Films that contain oxygen: band gap and ionisation energy

This table covers 10 films that contain oxygen. It shows band gap and ionisation energy. These were computed with AM05, using SIESTA. Before these calculations, the structures had been relaxed with PBEsol.

```
crystal          crystal structure    film  band gap (eV)  ionisation energy (eV)
ZrO2(010)                     Pnma   6.8 Å          3.501                   5.565
ZrTiO4(001)                   C2/m  12.9 Å          2.995                   7.945
Al2O3(11-20)                   R3m   7.5 Å          3.212                   6.704
GeO2(110)                   rutile   6.3 Å          1.790                   7.882
MgSnO2(010)                 P2_1/m   5.3 Å          1.453                   4.187
Ba2TaBiO6(010)                C2/m  12.1 Å          2.710                   4.844
InHO2(100)                  Pmn2_1   9.9 Å          1.649                   6.396
HfO2(100)                 P4_2/nmc   8.9 Å          3.376                   4.939
Zn2GeSn2O8(100)               C2/m   5.2 Å          2.238                   6.857
BaCaZr2O6(100)                Imm2  11.7 Å          3.786                   5.199
```

The largest band gap in the table belongs to BaCaZr2O6(100). The smallest belongs to MgSnO2(010). Is band gap related to ionisation energy in this table? Not in any clear way.